We ran HSE06@PBE in GPAW 26.7.0 on 15 crystals of two elements. What came out is the band gaps you see in the table. The structures weren't relaxed with the same method. That was done beforehand with PBE. The mean atomic mass is here for reference. It's fixed by the formula, not computed.

| crystal | structure | mean atomic mass (u) | band gap (eV) |
|---|---|---|---|
| CaF2 | P4/mmm | 26.02 | 7.8 |
| SiO2 | P3_121 | 20.03 | 7.5 |
| SiO2 | P6_222 | 20.03 | 7.4 |
| MgO | rock salt | 20.15 | 6.2 |
| NaCl | NiAs type | 29.22 | 5.6 |
| SrO | rock salt | 51.81 | 5.0 |
| AsF3 | Fm-3m | 32.98 | 4.1 |
| ZnO | rock salt | 40.69 | 2.4 |
| Pb2O3 | P2_1/c | 92.48 | 1.8 |
| Sb2O3 | P-3m1 | 58.30 | 1.3 |
| Sn3N4 | Fd-3m | 58.88 | 1.2 |
| TeSe2 | C2 | 95.18 | 1.0 |
| RuAs2 | Pnnm | 83.64 | 0.9 |
| AgTe | Pnma | 117.73 | 0.8 |
| RuGe | P2_13 | 86.85 | 0.4 |

The band gap runs from 0.4 eV for RuGe up to 7.8 eV for CaF2. Now compare the band gap with the mean atomic mass. A larger band gap mostly comes with a lower mean atomic mass. Here's an exception. The band gap of CaF2, 7.8 eV, is larger than the 7.4 eV of SiO2 (P6_222). Even so, the mean atomic mass of CaF2 is higher: 26.02 u, where SiO2 (P6_222) has 20.03 u. Put Pb2O3 and Sn3N4 side by side as well. Band gap: 1.8 eV for Pb2O3, 1.2 eV for Sn3N4. So Pb2O3 is the one with the larger band gap. Mean atomic mass: 92.48 u for Pb2O3, 58.88 u for Sn3N4. Here the mean atomic mass of Pb2O3 is the higher one.